The table below lists the gap between filled and empty levels and maximum atomic spin moment of 12 point defects in crystals that contain antimony, all calculated with PBE0 in VASP 6.6.1. All structures had first been relaxed with PBE, and these relaxed structures were then used for the calculations.

| crystal | crystal structure | defect | gap between filled and empty levels (eV) | max. spin moment of an atom (μB) |
|---|---|---|---|---|
| V3Sb3N8 | R3 | C-doped, cell of 28 atoms | 1.781 | 0.32 |
| SrLiSbS3 | P2_1/c | Ni-doped, cell of 24 atoms | 2.333 | 0.93 |
| In2SbAs | P-4m2 | As interstitial, cell of 33 atoms | 1.102 | 0.06 |
| Li3Sb | Fm-3m | Sb vacancy, cell of 31 atoms | 0.020 | 0.02 |
| Al2SbP | P-4m2 | Al-on-Sb antisite, cell of 32 atoms | 1.220 | 0.15 |
| In2SbP | P3m1 | In vacancy (next to 3 P and 1 Sb), cell of 35 atoms | 0.578 | 0.06 |
| B2SbAs | R3m | As vacancy, cell of 27 atoms | 0.000 | 0.23 |
| CsSb2S4 | P-1 | Cs vacancy, cell of 27 atoms | 2.020 | 0.30 |
| ZnSb2O4 | P4_2/mbc | Mn-doped, cell of 28 atoms | 3.164 | 4.55 |
| Al3SbAs2 | P3m1 | Sb vacancy (site 2 of 2), cell of 35 atoms | 0.226 | 0.06 |
| HfZnSb2 | R3m | Cu interstitial, cell of 29 atoms | 1.312 | 0.30 |
| AlGaSbAs | R3m | As-on-Ga antisite, +0.8% biaxial strain in the (0001) plane, cell of 28 atoms | 1.080 | 0.00 |

Crystals whose maximum atomic spin moment is larger mostly turn out to have a larger gap between filled and empty levels as well. One exception concerns the As vacancy in B2SbAs and the As-on-Ga antisite in AlGaSbAs. The maximum atomic spin moment is larger for the As vacancy in B2SbAs (0.23 μB) than for the As-on-Ga antisite in AlGaSbAs (0.00 μB), while the gap between filled and empty levels of the As vacancy in B2SbAs, at 0.000 eV, is smaller than that of the As-on-Ga antisite in AlGaSbAs, at 1.080 eV. If the table is split into the 4 crystals that contain arsenic and the remainder, the mean gap between filled and empty levels is 0.602 eV for the first group and 1.554 eV for the second. Looking at the gap between filled and empty levels, the two ends of the range are Mn-doped ZnSb2O4 at 3.164 eV and the As vacancy in B2SbAs at 0.000 eV.